This table lists the band gaps of 7 crystals of space group P-6m2 that contain chlorine, as calculated with G0W0@PBE in ABINIT. Relaxation of the structures had been done with PBE in advance. Mean atomic masses in the table follow from the formulas and are not results of the calculations.

```
crystal     band gap (eV)  mean atomic mass (u)
Be2GaN2Cl            2.53                    25
YBe2N2Cl             2.63                    28
Na3BrCl2             6.47                    37
RbBa2PCl2            2.23                    77
Ag3BrCl2             1.91                    79
CsBa2PCl2            2.12                    85
CsBa2AsCl2           1.77                    92
```

Band gap ranges from 1.77 eV for CsBa2AsCl2 to 6.47 eV for Na3BrCl2. Where the mean atomic mass is higher, the band gap tends to be smaller. Against the tendency, Na3BrCl2 has a higher mean atomic mass than Be2GaN2Cl (37 u against 25 u) and still a band gap that is larger, 6.47 eV against 2.53 eV.